I ran PET-OMAD-S calculations in UPET 0.3.1 for 11 crystals of space group Pm-3m that contain nitrogen, and the table gives the resulting mean nearest-neighbour distance and density. The mean atomic mass follows from the formula alone and was not calculated.

```
crystal  mean nearest-neighbour distance (Å)  mean atomic mass (u)  density (g/cm³)
Ti3AlN                                 2.212                  36.9              4.5
La3AlN                                 2.743                  91.5              5.8
ZrTi3N4                                2.156                  36.4              6.0
Zn3GaN                                 2.232                  56.0              6.6
GaCd3N                                 2.458                  84.2              7.5
TiNb3N4                                2.174                  47.8              7.7
Nb4C3N                                 2.217                  52.7              8.0
ZrNb3N4                                2.209                  53.2              8.2
Nb3MoN4                                2.180                  53.8              8.6
HfNb3N4                                2.203                  64.2             10.0
Hf3TiN4                                2.217                  79.9             12.2
```

Of the crystals listed, La3AlN has the largest mean nearest-neighbour distance, at 2.743 Å, while ZrTi3N4 has the smallest, at 2.156 Å. As a rule, though not without exceptions, a larger mean nearest-neighbour distance goes together with a higher mean atomic mass in this table. An exception is Nb4C3N: its mean nearest-neighbour distance (2.217 Å) is larger than that of HfNb3N4 (2.203 Å), yet its mean atomic mass (52.7 u) is lower than that of HfNb3N4 (64.2 u). Likewise, Ti3AlN has a larger mean nearest-neighbour distance than Nb3MoN4 (2.212 Å compared with 2.180 Å), while the mean atomic mass of Ti3AlN, 36.9 u, is lower than the 53.8 u found for Nb3MoN4. Going down the group in the series TiNb3N4 2.174 Å, ZrNb3N4 2.209 Å, HfNb3N4 2.203 Å, the mean nearest-neighbour distance does not change in one direction.